### Crystals of space group P-3m1 that contain iridium: density, volume per atom and formation energy

The data set covers 11 crystals of space group P-3m1 that contain iridium. For each crystal it gives density, volume per atom and formation energy, calculated with r2SCAN using VASP.

```
crystal   density (g/cm³)  volume per atom (Å³)  formation energy (eV/atom)
IrRu               17.471                13.938                     -0.0195
LiIrS2              6.892                15.858                     -0.9054
IrMo               15.839                15.105                      0.1179
Cu2Ir              13.906                12.710                      0.0537
Ir2RuSi6            7.958                15.163                     -0.4324
KIrS2               6.013                20.398                     -0.8703
NaIrS2              6.458                17.955                     -0.8729
IrRu6              13.874                13.655                     -0.0155
Al2PtIr            13.146                13.935                     -1.0075
PdIr5              20.550                14.377                      0.0359
Co2IrSi6            6.596                13.387                     -0.4416
```

A higher formation energy tends to go with a higher density. KIrS2 and Al2PtIr are one exception to this. The formation energy of KIrS2 is higher (-0.8703 eV/atom against -1.0075 eV/atom). Its density is lower (6.013 g/cm³ against 13.146 g/cm³). A further case runs against the tendency. For IrMo, the formation energy is 0.1179 eV/atom, and for PdIr5 it is 0.0359 eV/atom. The density of IrMo is lower, at 15.839 g/cm³ compared to 20.550 g/cm³ for PdIr5.